### Bulk modulus, maximum zone-centre phonon frequency without LO shift, minimum optical phonon frequency and density of crystals of space group Pmm2

All of the numbers in the following table come from calculations with MACE-MPA-0, run in MACE. They give the bulk modulus, maximum zone-centre phonon frequency without LO shift, minimum optical phonon frequency and density of 11 crystals of space group Pmm2.

\begin{tabular}{lrrrr}
\hline
crystal & bulk modulus (GPa) & max. phonon at Γ, no LO shift (cm⁻¹) & min. optical phonon at Γ (cm⁻¹) & density (g/cm³) \\
\hline
SnPb7 & 24.97 & 128.91 & 11.2 & 7.82 \\
La4Mn3RuSi4 & 50.21 & 289.43 & 64.9 & 6.10 \\
Zn3AsP & 64.88 & 264.79 & 42.8 & 5.06 \\
AlAg6Sn & 74.49 & 183.76 & 53.7 & 8.99 \\
Cu5AgSn2 & 94.25 & 187.04 & 76.6 & 8.99 \\
Zr4Hf3In & 98.02 & 126.75 & 46.7 & 9.25 \\
TiTaGe2 & 149.13 & 230.70 & 65.9 & 9.48 \\
Ta3Nb3Pb2 & 156.40 & 152.26 & 62.9 & 13.42 \\
MnFe2CoPt8 & 235.73 & 201.89 & 64.6 & 16.79 \\
NbVN2 & 313.82 & 540.16 & 110.6 & 7.17 \\
NbW2MoC4 & 408.71 & 621.74 & 138.3 & 11.81 \\
\hline
\end{tabular}

- Of all the crystals listed, NbW2MoC4 has the highest minimum optical phonon frequency (138.3 cm⁻¹) and SnPb7 the lowest (11.2 cm⁻¹).
- There is a clear trend between the maximum zone-centre phonon frequency without LO shift and the minimum optical phonon frequency. On the whole, the crystals with a higher maximum zone-centre phonon frequency without LO shift also show a higher minimum optical phonon frequency.
- An exception can be found in Zn3AsP and Cu5AgSn2. With 264.79 cm⁻¹, Zn3AsP has a higher maximum zone-centre phonon frequency without LO shift than Cu5AgSn2 with 187.04 cm⁻¹, yet its minimum optical phonon frequency (42.8 cm⁻¹) is lower than the minimum optical phonon frequency of Cu5AgSn2 (76.6 cm⁻¹).
- Averaged over the 3 crystals that contain niobium, the minimum optical phonon frequency is 103.9 cm⁻¹. For all the other crystals, the average is 53.3 cm⁻¹.